# Calculated bulk modulus and band gap of crystals that contain hydrogen

In the table I have put together the bulk modulus and band gap of 11 crystals that contain hydrogen. I calculated every value myself in SIESTA 5.4.2 at the LDA level.

| crystal | bulk modulus (GPa) | band gap (eV) |
|---|---|---|
| BaCaLi2H6 (Fm-3m) | 50.0 | 1.54 |
| Na4H3I (Pm-3m) | 21.3 | 2.76 |
| TiSnH6 (Fm-3m) | 39.9 | 0.00 |
| Na4H3Cl (Pm-3m) | 27.8 | 3.15 |
| AgH (wurtzite) | 114.0 | 0.66 |
| BaSrH4 (P4/mmm) | 36.9 | 0.25 |
| SnH2 (I4/mmm) | 56.0 | 0.00 |
| KMgHBr2 (Pmmm) | 34.3 | 3.92 |
| TiH2 (I4/mmm) | 160.0 | 0.00 |
| HfH2 (I4/mmm) | 166.7 | 0.00 |
| ZrH2 (I4/mmm) | 147.0 | 0.00 |

- I found the highest bulk modulus for HfH2, at 166.7 GPa, while the lowest belongs to Na4H3I, at 21.3 GPa.
- When I compared the bulk modulus with the band gap, a higher bulk modulus was most of the time linked to a smaller band gap.
- For AgH and TiSnH6, the relation is reversed. The bulk modulus of AgH is higher (114.0 GPa against 39.9 GPa), but its band gap is larger (0.66 eV against 0.00 eV).
- The crystals TiH2 160.0 GPa, ZrH2 147.0 GPa, HfH2 166.7 GPa differ only in one element, which moves down a group. Along this series the bulk modulus does not change in one direction only.